Here we have 13 point defects in crystals that contain indium. For each one the table gives the maximum shift of a host atom and outward shift of the neighbours. These are calculated values, from PBEsol runs in VASP 6.6.1.

```
crystal      crystal structure                                                                                               defect  max. shift of a host atom (Å)  mean outward shift of neighbours (Å)
In4SbAsP2                  R3m                                                            P vacancy (site 2 of 2), cell of 31 atoms                            1.3                                -0.333
In4Sb2AsP                 Pmm2                                                           Sb vacancy (site 1 of 2), cell of 31 atoms                            0.7                                -0.295
GaInAs2                     Cm                                                           As vacancy (site 6 of 6), cell of 23 atoms                            0.5                                -0.280
In5As2P3                   R3m                                                           In vacancy (site 3 of 5), cell of 29 atoms                            0.5                                -0.263
In7As2P5                    C2                                                            P vacancy (site 3 of 3), cell of 27 atoms                            0.4                                -0.303
GaInAsP                     Pm                                                           Ga vacancy (site 2 of 3), cell of 23 atoms                            0.4                                -0.294
Al2Ga3InN6                P3m1                                                           Al vacancy (site 1 of 2), cell of 35 atoms                            0.3                                 0.288
Ga4In2As3P3                 Cm                                           As-on-In antisite (next to 2 As and 2 P), cell of 24 atoms                            0.2                                -0.018
AlIn5As5P                   Cm                                                     P-on-As antisite (site 2 of 5), cell of 24 atoms                            0.1                                -0.056
Sc2AlInN4                 R-3m                                                  N vacancy (next to 3 In and 3 Sc), cell of 31 atoms                            0.1                                 0.019
Sc4In3N7                   R3m                                                    Sc-on-In antisite (site 3 of 3), cell of 42 atoms                            0.1                                -0.042
In4AsP3                   Amm2                                                                   P-on-As antisite, cell of 32 atoms                            0.1                                -0.061
AlIn2Sb2As                P3m1  As-on-In antisite (next to 1 As and 3 Sb), +2% biaxial strain in the (0001) plane, cell of 24 atoms                            0.0                                -0.018
```

The outward shift of the neighbours and the maximum shift of a host atom tend to move in opposite directions in this table. A crystal with a larger outward shift of the neighbours will most often have a smaller maximum shift of a host atom. A few may break the pattern. Here is a case that breaks the rule. The Al vacancy in Al2Ga3InN6 has an outward shift of the neighbours of 0.288 Å, the P-on-As antisite in AlIn5As5P one of -0.056 Å. So the outward shift of the neighbours is larger for the Al vacancy in Al2Ga3InN6. Its maximum shift of a host atom is 0.3 Å, though, and that is larger than 0.1 Å for the P-on-As antisite in AlIn5As5P.

Which crystal has the largest outward shift of the neighbours? It is the Al vacancy in Al2Ga3InN6, at 0.288 Å. The smallest belongs to the P vacancy in In4SbAsP2, at -0.333 Å. The mean outward shift of the neighbours is 0.088 Å for the 3 crystals that contain nitrogen. It is -0.192 Å for the others in the table.